This page collects the volume per atom and density of 18 crystals of space group P4/mmm, as calculated with PBE in VASP. The mean atomic mass depends only on the formula, so it is not an outcome of the calculations.

<table>
<tr><th>crystal</th><th>volume per atom (Å³)</th><th>density (g/cm³)</th><th>mean atomic mass (u)</th></tr>
<tr><td>SiB4N</td><td>13.56</td><td>1.7</td><td>14.22</td></tr>
<tr><td>Mg3Si2N</td><td>14.57</td><td>2.7</td><td>23.85</td></tr>
<tr><td>ScAl5</td><td>17.41</td><td>2.9</td><td>29.98</td></tr>
<tr><td>RbHoBr4</td><td>46.29</td><td>3.4</td><td>95.00</td></tr>
<tr><td>YAl3N4</td><td>10.48</td><td>4.5</td><td>28.23</td></tr>
<tr><td>GaH</td><td>12.34</td><td>4.8</td><td>35.37</td></tr>
<tr><td>ZnBrF5</td><td>11.67</td><td>4.9</td><td>34.32</td></tr>
<tr><td>CsPbP2</td><td>30.63</td><td>5.4</td><td>100.51</td></tr>
<tr><td>TiTa2Si3</td><td>23.85</td><td>5.7</td><td>82.34</td></tr>
<tr><td>Al3CoNi2</td><td>11.96</td><td>6.0</td><td>42.88</td></tr>
<tr><td>Sn2TeO</td><td>26.29</td><td>6.0</td><td>95.25</td></tr>
<tr><td>Al6CoRu5</td><td>13.29</td><td>7.6</td><td>60.51</td></tr>
<tr><td>SrTlW</td><td>34.54</td><td>7.6</td><td>158.61</td></tr>
<tr><td>HfNb2O5</td><td>10.30</td><td>9.0</td><td>55.54</td></tr>
<tr><td>HgPtSeF3</td><td>16.08</td><td>9.2</td><td>88.61</td></tr>
<tr><td>TaMo4</td><td>18.68</td><td>10.0</td><td>112.95</td></tr>
<tr><td>VPtSe2</td><td>16.64</td><td>10.1</td><td>100.99</td></tr>
<tr><td>CsRe3</td><td>18.06</td><td>15.9</td><td>172.88</td></tr>
</table>

On the whole, crystals with a higher mean atomic mass also have a larger volume per atom, though the trend is not strict. One exception is HfNb2O5 against SiB4N: HfNb2O5 has the higher mean atomic mass (55.54 u against 14.22 u), yet its volume per atom is smaller, at 10.30 Å³ compared with 13.56 Å³.

RbHoBr4 and Sn2TeO have almost the same mean atomic mass (95.00 u and 95.25 u), but their volume per atom differs clearly: 46.29 Å³ against 26.29 Å³. Of all the entries, RbHoBr4 comes out with the largest volume per atom (46.29 Å³) and HfNb2O5 with the smallest volume per atom (10.30 Å³).